### The work function, density of states near the Fermi level and maximum atomic spin moment of films with (100) faces

For 15 films with (100) faces, the work function, density of states near the Fermi level and maximum atomic spin moment were calculated with PBE in VASP 6.6.1. The values are collected in the following table.

| crystal | crystal structure | film | work function (eV) | DOS within 0.2 eV of the Fermi level (states/eV per atom) | max. spin moment of an atom (μB) |
|---|---|---|---|---|---|
| Mn2HgS3(100) | Imm2 | 6.1 Å | 4.73 | 0.2 | 4.269 |
| MnAlGe(100) | P4/nmm | 7.8 Å | 4.58 | 0.6 | 2.833 |
| Fe2CoNi2(100) | – | 7 Å, Co at the surface | 4.43 | 1.1 | 2.795 |
| CrMoO4(100) | Cmmm | 9.7 Å | 5.46 | 0.5 | 2.743 |
| Fe3C(100) | Pnma | 5.0 Å | 3.91 | 0.9 | 2.663 |
| SrFe2As2(100) | I4/mmm | 7.9 Å | 3.83 | 0.8 | 2.031 |
| NbVO4(100) | Imm2 | 6.0 Å | 4.28 | 0.3 | 1.599 |
| CrCoSi2(100) | P2_1 | 13.7 Å | 4.72 | 0.8 | 1.571 |
| Zr2Al3Co3(100) | – | 8 Å, Co at the surface | 3.93 | 1.0 | 0.925 |
| Ni2Pd(100) | Immm | 4.0 Å | 4.56 | 1.6 | 0.861 |
| Ni2Pt(100) | Immm | 5.3 Å | 4.80 | 1.9 | 0.853 |
| YTiO3(100) | Pnma | 8.6 Å | 3.22 | 0.3 | 0.677 |
| Ru3W3S2O10(100) | – | 10 Å, S at the surface | 4.83 | 0.3 | 0.599 |
| Al2CoNi(100) | I4/mmm | 10.1 Å | 4.82 | 0.6 | 0.061 |
| CaCo2As2(100) | I4/mmm | 8.0 Å | 4.23 | 0.7 | 0.000 |

Here the density of states near the Fermi level varies without clear regard to the maximum atomic spin moment. The 3 crystals that contain iron have a mean maximum atomic spin moment of 2.496 μB, while the others average 1.416 μB.